Crystals of space group P3m1: computed formation energy, volume per atom and maximum zone-centre phonon frequency without LO shift

For 15 crystals of space group P3m1, the formation energy, volume per atom and maximum zone-centre phonon frequency without LO shift given here come from PET-MAD-S 1.6 calculations run in UPET. The mean atomic mass needs no calculation of the crystal and is derived from the formula alone.

```
crystal     formation energy (eV/atom)  volume per atom (Å³)  max. phonon at Γ, no LO shift (cm⁻¹)  mean atomic mass (u)
CdPb2Te2Se                      -0.441                40.225                                   146                143.50
MgPbS2                          -1.030                28.279                                   328                 73.91
Ge2SnTe2Se                      -0.157                28.278                                   184                 99.69
ZnHgS2                          -0.587                22.656                                   323                 82.52
AlGa2P3                         -0.594                20.331                                   441                 43.23
AuPd2SnSb                       -0.311                19.904                                   196                130.06
TiAl2Rh                         -0.423                15.349                                   348                 51.19
B2SbP                            0.084                14.765                                   773                 43.59
TiSi4SnC4                        0.215                13.209                                   912                 32.70
TaVC                            -0.614                12.370                                   657                 81.30
HfSi5C6                         -0.236                11.252                                   916                 32.58
ZrTaNb4N6                       -1.430                10.885                                   679                 60.65
TaMo2CN2                        -0.589                10.492                                   683                 68.81
TaW2MoN4                        -0.527                10.235                                   563                 87.58
ScAlGaN3                        -1.264                 9.626                                   741                 30.61
```

CdPb2Te2Se has the largest volume per atom in the table (40.225 Å³), and ScAlGaN3 has the smallest volume per atom (9.626 Å³). Where the volume per atom is larger, the maximum zone-centre phonon frequency without LO shift is mostly lower. The tendency does not hold for B2SbP and TaW2MoN4. With a larger volume per atom (14.765 Å³ against 10.235 Å³), B2SbP still has a higher maximum zone-centre phonon frequency without LO shift (773 cm⁻¹ against 563 cm⁻¹). For the 4 crystals that contain nitrogen, the mean volume per atom comes to 10.309 Å³, while the other crystals give 20.602 Å³.